**Computed volume per atom and density of selected crystals of space group P4/mmm that contain selenium**

Using r2SCAN in the unnamed code, I worked out the volume per atom and density for 7 crystals of space group P4/mmm that contain selenium, and these calculated values make up the table below. The mean atomic mass was not calculated but simply worked out from each formula.

```
crystal,volume per atom (Å³),density (g/cm³),mean atomic mass (u)
NaScSe2,21.76,4.309,56
Ca2TeSe,29.44,4.044,72
Ca2SeO,20.71,3.511,44
Ba2SeS,34.97,4.578,96
Sn2TeSe,29.88,6.170,111
Ba2SeO,30.19,5.082,92
KYSe2,27.38,4.336,71
```

Ba2SeS comes out with the largest volume per atom in the table, 34.97 Å³, whilst Ca2SeO has the smallest volume per atom, 20.71 Å³. Broadly speaking, the mean atomic mass and the volume per atom rise together, though there are some exceptions. Sn2TeSe and Ba2SeS are a case where the tendency fails, since Sn2TeSe has the higher mean atomic mass (111 u compared with 96 u) but a volume per atom that is smaller (29.88 Å³ compared with 34.97 Å³).